# Calculated volume per atom, elastic constant C13, minimum direct gap and Young's modulus of crystals that contain tin

The following table summarises volume per atom, elastic constant C13, minimum direct gap and Young's modulus for 6 crystals that contain tin. The values were computed in SIESTA 5.4.2 at the WC level.

| crystal | volume per atom (Å³) | C13 (GPa) | minimum direct gap (eV) | Young's modulus (GPa) |
|---|---|---|---|---|
| MgSnN2 (R-3m) | 11.5 | 48.60 | 1.75 | 291 |
| SnO2 (P4_2/mnm) | 12.4 | 136.94 | 0.45 | 207 |
| SnO2 (rutile) | 12.6 | 134.98 | 0.30 | 199 |
| Sn2SeO3 (R-3m) | 17.3 | 45.95 | 1.54 | 106 |
| Sn2SeS3 (R-3m) | 24.3 | 19.77 | 0.55 | 61 |
| MgSnAs2 (I-42d) | 28.1 | 42.50 | 0.41 | 55 |

The volume per atom and the elastic constant C13 tend to move in opposite directions, a larger volume per atom usually being accompanied by a lower elastic constant C13. One departure from this is found for SnO2 (P4_2/mnm) compared with MgSnN2. The volume per atom is larger for SnO2 (P4_2/mnm) (12.4 Å³ against 11.5 Å³), but the elastic constant C13 is higher (136.94 GPa against 48.60 GPa).